Exercise: density and volume per atom for crystals of space group Cm

The table holds calculated density and volume per atom for 15 crystals of space group Cm. The method was PET-OMat-S, and the program was UPET. The mean atomic mass needs no calculation of the crystal. The formula is enough.

```
crystal	density (g/cm³)	volume per atom (Å³)	mean atomic mass (u)
Ru5Mo	11.82	14.07	100.22
Pt6Te5S	11.06	23.03	153.38
Hf2Ti3MoN6	8.98	10.48	56.71
NbN	7.29	12.18	53.46
LaLuY2O6	6.82	14.31	58.77
Ag2HgGeTe3Se	6.21	31.78	118.84
Ge2Sn3	5.31	31.38	100.28
Cd3HgS4	5.24	26.38	83.26
Si4Ge3SnC2	4.53	17.34	47.30
Si3Ge2C5	4.32	11.13	28.96
Na2Sb2TeS3	4.00	26.62	64.16
YAl2N3	3.94	12.98	30.82
NbVO5	3.85	13.78	31.98
ScInS3	3.76	22.62	51.19
MgZnS2	2.95	21.65	38.45
```

Of all the crystals, Ag2HgGeTe3Se has the largest volume per atom. It is 31.78 Å³. At the other end stands Hf2Ti3MoN6, with 10.48 Å³. Sort the crystals by volume per atom. The mean atomic mass then mostly grows as well. So a larger volume per atom tends to mean a higher mean atomic mass. The trend has exceptions. One is NbVO5. Its volume per atom is 13.78 Å³, above the 10.48 Å³ of Hf2Ti3MoN6. But its mean atomic mass, 31.98 u, is lower than the 56.71 u of Hf2Ti3MoN6. Now group the crystals. Those that contain tellurium number 3. Their volume per atom averages 27.14 Å³, against 17.36 Å³ for the others. A similar volume per atom does not mean a similar mean atomic mass. Pt6Te5S and ScInS3 show this. Their volume per atom values are 23.03 Å³ and 22.62 Å³. Their mean atomic mass values are 153.38 u and 51.19 u.